Here we collect the distance to the site's neighbours and change in volume per atom of 8 point defects in crystals that contain germanium. Every value was calculated with MACE-MPA-0, using MACE.

```
crystal    crystal structure                                             defect  mean distance to neighbours (Å)  change in volume (%)
TiSiGe                  Fdd2                                           8.33% Zr                           2.7936                  1.22
GeSn                   I-4m2  6.25% As, +1.5% biaxial strain in the (001) plane                           2.7075                  0.03
Si5Ge2Sn3                 Cm                                             20% Sb                           2.6636                  6.06
Fe3Ge2                 P-6m2                                           11.1% Al                           2.5588                  2.33
BeCdGe2P4                I-4                         Hg-doped, cell of 40 atoms                           2.5353                 -0.17
SiGe4Sn3                P3m1                         Mn-doped, cell of 32 atoms                           2.5195                  0.15
ZnCdGe2P4                I-4                         Au-doped, cell of 32 atoms                           2.4519                 -1.64
Mg2SiGeN4               P2_1                          B-doped, cell of 32 atoms                           1.6357                 -2.30
```

The change in volume per atom ranges from -2.30 % for B-doped Mg2SiGeN4 up to 6.06 % for Si5Ge2Sn3 with 20% Sb. On the whole, crystals with a larger distance to the site's neighbours also have a larger change in volume per atom, though not every pair follows this.

TiSiGe with 8.33% Zr goes against this: its distance to the site's neighbours is larger than that of Si5Ge2Sn3 with 20% Sb (2.7936 Å against 2.6636 Å), yet its change in volume per atom is smaller (1.22 % against 6.06 %). Comparing GeSn with 6.25% As with Fe3Ge2 with 11.1% Al gives a further exception. Although GeSn with 6.25% As has the larger distance to the site's neighbours of the two (2.7075 Å versus 2.5588 Å), its change in volume per atom is smaller: 0.03 % for GeSn with 6.25% As and 2.33 % for Fe3Ge2 with 11.1% Al.